Crystals of four elements: calculated formation energy and volume per atom

For each of 18 crystals of four elements, the workflow calculated the formation energy and volume per atom with rev-vdW-DF2, using VASP 6.6.1. The results are collected in the following table.

| crystal | formation energy (eV/atom) | volume per atom (Å³) |
|---|---|---|
| Mn2CN2O2 (C2/m) | -0.766 | 10.23 |
| Ga3In2BN6 (P-6) | -0.032 | 15.75 |
| TiWMo2S8 (P-6m2) | -1.082 | 18.11 |
| TiGeSnC (R3m) | 0.237 | 19.22 |
| TaPt3Se7S (P3m1) | -0.486 | 21.29 |
| ReWTeSe3 (P3m1) | -0.173 | 21.89 |
| Cr4Te3Cl4O (Pmm2) | -0.693 | 22.46 |
| Ge2BiSbS5 (R3m) | -0.347 | 23.39 |
| W2Sn2TeSe7 (P3m1) | -0.167 | 23.66 |
| HfSn2Se5S (Cm) | -0.685 | 25.64 |
| GaSbTeSe2 (P3m1) | -0.254 | 26.15 |
| MoSnTe3S (P3m1) | -0.174 | 26.25 |
| AlGaSbAs (Pmm2) | -0.242 | 26.40 |
| TiMoSnTe6 (Cm) | -0.307 | 27.40 |
| Sn2Te5SeC (P3m1) | 0.366 | 27.79 |
| In2PbTe2S2 (R3m) | -0.181 | 27.88 |
| Ge2SbS2I3 (Cmcm) | -0.479 | 27.99 |
| GaSnBiTe4 (R3m) | -0.207 | 31.11 |

No clear connection between the formation energy and the volume per atom can be seen in these results. For the 3 entries that contain carbon, the formation energy averages -0.054 eV/atom, compared with -0.367 eV/atom for all other entries. Looking at the formation energy column, Sn2Te5SeC stands at the top with 0.366 eV/atom, whereas TiWMo2S8, at -1.082 eV/atom, has the lowest formation energy of the table.